A table of band gaps for crystals that contain selenium

For 11 crystals that contain selenium, the band gaps were calculated with HSEsol, using VASP 6.6.1. The results are gathered in the table below. These calculations start from structures that had been relaxed with PBE, not with the method used for the values themselves. We should keep in mind that the mean atomic mass is taken from the formula. It is not a calculated result.

```
crystal             mean atomic mass (u)  band gap (eV)
SnPbSe2 (R-3m)                       121           0.29
Cd2TeSe (R3m)                        108           0.86
TaVSe5 (Pmm2)                         90           0.86
Mg4Te3Se (Cm)                         70           2.71
Hf3TiSe8 (P-4m2)                     101           0.70
NbTl6AsSe8 (P-43m)                   127           1.52
K2SeBr6 (Fm-3m)                       71           2.51
HgCdSe2 (P3m1)                       118           0.40
Li4SiGeSe6 (Cm)                       50           2.41
SrCu2SnSe4 (Ama2)                     81           1.24
K2Li2GeSe4 (Fddd)                     53           2.24
```

The band gap and the mean atomic mass tend to move in opposite directions: where the band gap is larger, the mean atomic mass is mostly lower. The tendency is not without exceptions. Compare NbTl6AsSe8 with Hf3TiSe8: the band gap of NbTl6AsSe8, 1.52 eV, is larger than the 0.70 eV of Hf3TiSe8, and yet the mean atomic mass of NbTl6AsSe8, 127 u, is higher than that of Hf3TiSe8, 101 u. The band gap of Mg4Te3Se, 2.71 eV, is the largest in the table, while that of SnPbSe2, 0.29 eV, is the smallest.

Not every crystal in this list has necessarily been made, and calculations like these cannot show whether it can be. Some exist only on paper.